**Volume per atom, formation energy and density of crystals that contain strontium**

For 10 crystals that contain strontium, the volume per atom, formation energy and density were calculated with PBEsol, using the unnamed plane-wave code, and the results are collected in the following table. The mean atomic mass follows from the formula and is therefore not a calculated result.

```
crystal,mean atomic mass (u),volume per atom (Å³),formation energy (eV/atom),density (g/cm³)
SrCaH4 (Pmn2_1),22.0,12.8,-0.599,2.8
SrSi2 (CdI2 type),47.9,22.7,-0.416,3.5
SrMg2ZnIn (I4mm),63.3,25.3,-0.229,4.1
SrCa5Li3Pt3 (Cm),74.5,27.6,-0.454,4.5
BaSrBiCl (P4/mmm),117.3,36.6,-1.518,5.3
Sr2NbAlO6 (Fm-3m),39.1,11.7,-3.104,5.5
Ba2SrFe3O9 (P-3m1),44.9,11.4,-2.047,6.5
SrZr2PbO6 (P4/mmm),57.3,14.1,-2.903,6.7
SrNiCuAs2 (I-4m2),71.9,17.6,-0.610,6.8
Sr2HfRuO6 (I4/m),55.1,12.7,-2.650,7.2
```

The highest density is found for Sr2HfRuO6 and the lowest for SrCaH4. A tendency can be seen in the table: a higher density mostly comes with a lower formation energy. Compare SrNiCuAs2 with Sr2NbAlO6. The density is higher for SrNiCuAs2 (6.8 g/cm³, against 5.5 g/cm³), while the formation energy of SrNiCuAs2 is higher (-0.610 eV/atom, against -3.104 eV/atom). With density values of 6.7 g/cm³ and 6.8 g/cm³, SrZr2PbO6 and SrNiCuAs2 are close in this respect. Their formation energies, -2.903 eV/atom and -0.610 eV/atom, are not.